Calculated volume per atom and maximum zone-centre phonon frequency without LO shift for crystals with the zinc-blende structure

Take 8 crystals with the zinc-blende structure. Their volume per atom and maximum zone-centre phonon frequency without LO shift were worked out with PBE in CP2K, and that is what the table shows. The mean atomic mass column is different from the others, since it comes straight from the formula rather than from any calculation.

```
crystal  volume per atom (Å³)  max. phonon at Γ, no LO shift (cm⁻¹)  mean atomic mass (u)
GePb                    33.71                                   173                139.91
AlP                     20.89                                   430                 28.98
AlSb                    30.35                                   308                 74.37
GaSb                    30.29                                   215                 95.74
NbC                     14.14                                   575                 52.46
FeN                      9.48                                   624                 34.93
CdO                     17.19                                   312                 64.20
NbN                     13.54                                   422                 53.46
```

Of all the crystals here, the volume per atom is largest for GePb (33.71 Å³) and smallest for FeN (9.48 Å³). On the whole, the higher the maximum zone-centre phonon frequency without LO shift, the smaller the volume per atom, as a rule rather than without fail. The tendency does not hold for every pair. AlP has the higher maximum zone-centre phonon frequency without LO shift (430 cm⁻¹ against 312 cm⁻¹ for CdO), yet its volume per atom of 20.89 Å³ is larger than that of CdO, at 17.19 Å³.